**Change in volume per atom, distance to the site's neighbours and maximum gap near the Fermi level in a set of point defects in crystals that contain phosphorus**

In the following table I have gathered the change in volume per atom, distance to the site's neighbours and maximum gap near the Fermi level of 8 point defects in crystals that contain phosphorus, which were obtained from r2SCAN calculations carried out in the unnamed plane-wave code.

| crystal | crystal structure | defect | change in volume (%) | mean distance to neighbours (Å) | max. gap near the Fermi level (eV) |
|---|---|---|---|---|---|
| CaP | P-62m | Sn-doped, cell of 36 atoms | 2.25 | 2.51 | 0.25 |
| TaNbP2 | Pc | Te-doped, cell of 32 atoms | 2.06 | 2.67 | 0.20 |
| Ca5P8 | C2/m | K-doped, cell of 26 atoms | 2.03 | 3.18 | 1.44 |
| GaInP2 | P-4m2 | Pb-doped, cell of 32 atoms | 1.50 | 2.68 | 0.89 |
| Ga2AsP | P-4m2 | Ge-doped, cell of 32 atoms | 0.07 | 2.40 | 1.36 |
| Ga3AsP2 | Cm | S-doped, cell of 36 atoms | -0.24 | 2.45 | 1.58 |
| Al5GaAs2P4 | P3m1 | Si-doped, cell of 48 atoms | -0.45 | 2.36 | 1.57 |
| CdSiP2 | I-42d | N-doped, cell of 32 atoms | -3.34 | 2.13 | 1.38 |

There is a tendency in the table for a larger change in volume per atom to go together with a larger distance to the site's neighbours, even if not every crystal fits it. Sn-doped CaP does not follow this trend, however: its change in volume per atom is larger than that of K-doped Ca5P8 (2.25 % against 2.03 %), yet its distance to the site's neighbours, 2.51 Å, is smaller than the 3.18 Å of K-doped Ca5P8. At 3.18 Å, the distance to the site's neighbours of K-doped Ca5P8 is the largest in the table, whereas N-doped CdSiP2 has the smallest distance to the site's neighbours, with 2.13 Å.